The following table holds the formation energy and volume per atom of 17 crystals of space group C2/m that contain sulfur. All values come from calculations with r2SCAN in the unnamed code.

```
crystal,formation energy (eV/atom),volume per atom (Å³)
Cs3LaLu2S6,-2.1293,29.5
Pb3Se2S,-0.6798,28.5
Ba2PbBiS6,-1.0496,28.0
KTl2Bi3S6,-0.6583,27.3
Sn3Se2S,-0.4041,26.3
BaW2S6,-1.0063,25.3
Cd3Se2S,-0.6816,22.1
HfW2SnS8,-0.8306,21.7
Ga2InAg3S6,-0.5130,21.6
Ge3Se2S,-0.1352,21.3
Ca2Mg4TeS5,-1.7831,20.8
TiMo2SnS8,-0.7962,20.6
Mg6Se5S,-1.4933,20.0
AlWS4,-0.8036,19.0
Zn6Se5S,-0.5492,18.4
Mg5CdS6,-1.5252,18.1
Ti2FeSe2S2,-1.1045,16.4
```

For these crystals, knowing the volume per atom tells us little about the formation energy. The 3 crystals that contain magnesium have a mean formation energy of −1.6005 eV/atom, and the others have one of −0.8101 eV/atom.

These calculations do not show whether all of these crystals can be made, and some of them exist only on paper.